### Table of mean nearest-neighbour distance, formation energy and band gap for crystals that contain tellurium

The mean nearest-neighbour distance, formation energy and band gap given here for 6 crystals that contain tellurium came from SCAN calculations run in VASP.

| crystal | structure | mean nearest-neighbour distance (Å) | formation energy (eV/atom) | band gap (eV) |
|---|---|---|---|---|
| In6TeO12 | R-3 | 2.02 | -1.753 | 1.79 |
| K2TeO3 | P-3 | 2.16 | -1.695 | 3.81 |
| AlGaCuAgTe4 | I-4 | 2.60 | -0.310 | 0.30 |
| Mg2TeSe | R3m | 2.63 | -1.189 | 2.32 |
| NbTe4 | P4/mcc | 2.88 | -0.346 | 0.00 |
| SnPb3Te3Se | P4/mmm | 3.14 | -0.391 | 0.00 |

Of all entries, SnPb3Te3Se had the largest mean nearest-neighbour distance, at 3.14 Å, and In6TeO12 the smallest, at 2.02 Å. Where the band gap was larger, the mean nearest-neighbour distance was mostly smaller. K2TeO3 and In6TeO12 did not fit this. The band gap of K2TeO3 was larger (3.81 eV against 1.79 eV), but its mean nearest-neighbour distance, 2.16 Å, was larger than the 2.02 Å of In6TeO12.